## Band gap and surface energy for a set of films with (100) faces

For this report I calculated the band gap and surface energy of 11 films with (100) faces, using PBE in VASP 6.6.1, and the results are gathered in the table below.

```
crystal,crystal structure,film,band gap (eV),surface energy (J/m²)
AlGa2As3(100),Imm2,4.1 Å,1.71,0.484
K4NaCl5(100),C2/m,6.4 Å,3.02,0.418
Al2GaInN4(100),I-4,4.6 Å,0.54,2.170
TiTaSi4(100),Amm2,7.1 Å,0.00,1.751
Cd3Br4F2(100),I4/mmm,4.1 Å,1.54,0.169
CoPd(100),C2/m,13.1 Å,0.00,1.527
PtIr(100),C2/m,18.0 Å,0.00,1.813
Al3AsP2(100),Imm2,11.8 Å,1.18,0.820
InAuAsCl(100),Pmn2_1,6.1 Å,0.67,-0.091
ZrTa5C6(100),C2/m,4.8 Å,0.00,3.608
Ta6SiC5(100),C2/m,14.6 Å,0.00,3.160
```

Crystals whose band gap is larger mostly turn out to have a lower surface energy. AlGa2As3(100) and InAuAsCl(100) are a case where the tendency fails, since AlGa2As3(100) has the larger band gap (1.71 eV compared with 0.67 eV) but a surface energy that is higher (0.484 J/m² compared with -0.091 J/m²). The 3 crystals that contain tantalum have a mean band gap of 0.00 eV, whereas the others have a mean of 1.08 eV.